Table of maximum atomic spin moments for crystals that contain manganese

This table gives calculated values of the maximum atomic spin moments for 7 crystals that contain manganese. The calculations were carried out with RPBE in GPAW 26.7.0. Before these calculations, the structures had been relaxed with PBEsol. While the other quantities were calculated, the mean atomic mass is obtained simply from the formula.

| crystal | mean atomic mass (u) | max. spin moment of an atom (μB) |
|---|---|---|
| MnHgSeS (P3m1) | 91.64 | 4.19 |
| MnSe2 (Pa-3) | 70.96 | 1.16 |
| Mn3Ga2Co6Sn (P-3m1) | 64.71 | 2.83 |
| MnCu2SnSe4 (I-42m) | 77.08 | 3.97 |
| Mn3Ge (Pm-3n) | 59.36 | 0.81 |
| Mn2Co3Pd (P3m1) | 65.52 | 1.79 |
| MnTe (I-4m2) | 91.27 | 3.99 |

The values of maximum atomic spin moment span the interval between Mn3Ge, at 0.81 μB, and MnHgSeS, at 4.19 μB. Crystals with a larger maximum atomic spin moment tend to have a higher mean atomic mass as well, although the relation is not strict. Not every pair follows this rule. With 2.83 μB against 1.16 μB, Mn3Ga2Co6Sn has a larger maximum atomic spin moment than MnSe2, but its mean atomic mass is lower: 64.71 u compared with 70.96 u.